Mean nearest-neighbour distance and density of crystals that contain tantalum

For 7 crystals that contain tantalum, the mean nearest-neighbour distance and density were calculated with PBE, using CP2K, and are listed in the table.

| crystal | structure | mean nearest-neighbour distance (Å) | density (g/cm³) |
|---|---|---|---|
| TaAlPb2O6 | P4/mmm | 2.116 | 9.50 |
| Ba2TaRuO6 | P4/mmm | 2.171 | 7.87 |
| Sr2TaBiO6 | P4/mmm | 2.246 | 6.96 |
| TaReMoP3 | P-6 | 2.464 | 10.40 |
| Ta4Al11Ru | C222 | 2.716 | 7.37 |
| TaNbAl6 | P4/mmm | 2.726 | 5.65 |
| Ta2WMo2 | I4mm | 2.756 | 14.75 |

Among these crystals, Ta2WMo2 has the largest mean nearest-neighbour distance (2.756 Å) and TaAlPb2O6 the smallest (2.116 Å). Knowing the density of a crystal here says little about its mean nearest-neighbour distance. These results say nothing about whether each crystal can actually be made. Some are known only from calculations.